Calculations with AM05 in VASP give the mean nearest-neighbour distance, density and band gap of the 9 crystals of space group I-4m2 that contain oxygen listed here. The mean atomic mass in the table is not a result of the calculations but follows directly from the chemical formula.

| crystal | mean nearest-neighbour distance (Å) | density (g/cm³) | mean atomic mass (u) | band gap (eV) |
|---|---|---|---|---|
| TiVO4 | 1.91 | 4.1 | 27 | 0.0 |
| TiSiO4 | 1.80 | 3.8 | 23 | 2.1 |
| ZrTiO4 | 1.98 | 4.4 | 34 | 2.2 |
| LaTaO4 | 2.03 | 6.6 | 64 | 2.3 |
| TiSnO4 | 1.99 | 5.0 | 38 | 2.3 |
| TiGeO4 | 1.91 | 4.6 | 31 | 2.5 |
| LuScV2O8 | 1.79 | 5.1 | 37 | 2.7 |
| ScTaO4 | 1.99 | 6.1 | 48 | 2.7 |
| HfGeO4 | 1.94 | 7.1 | 53 | 3.0 |

There is a tendency for a larger mean nearest-neighbour distance to go with a higher mean atomic mass. One counterexample is TiVO4, whose mean nearest-neighbour distance of 1.91 Å is larger than that of LuScV2O8 (1.79 Å), although its mean atomic mass, 27 u, is lower than the 37 u of LuScV2O8. Among these crystals, the mean nearest-neighbour distance is largest for LaTaO4 and smallest for LuScV2O8, at 2.03 Å and 1.79 Å respectively.

Band gaps calculated with AM05 are usually smaller than measured ones.